## Sheets that contain oxygen: minimum direct gap and ionisation energy

The table contains 8 sheets that contain oxygen together with their minimum direct gap and ionisation energy, which were calculated with PBE0@PBE in GPAW. Before these calculations, all structures had been relaxed with PBE+D3(BJ).

| crystal | form | minimum direct gap (eV) | ionisation energy (eV) |
|---|---|---|---|
| YIO | 2 layers | 5.618 | 7.272 |
| Na2SnH6O6 | 2 layers | 6.213 | 7.624 |
| CdBiClO2 | 2 layers | 4.861 | 8.320 |
| PtO2 | single layer | 4.464 | 8.616 |
| IO3 | 2 layers | 4.061 | 9.604 |
| AlOF | 2 layers | 8.153 | 9.648 |
| ZrMo2O8 | single layer | 5.840 | 10.371 |
| LiIO4 | 3 layers | 4.776 | 10.376 |

Within this set of crystals, ionisation energy and minimum direct gap showed no clear connection. The minimum direct gap ranged from 4.061 eV for IO3 to 8.153 eV for AlOF.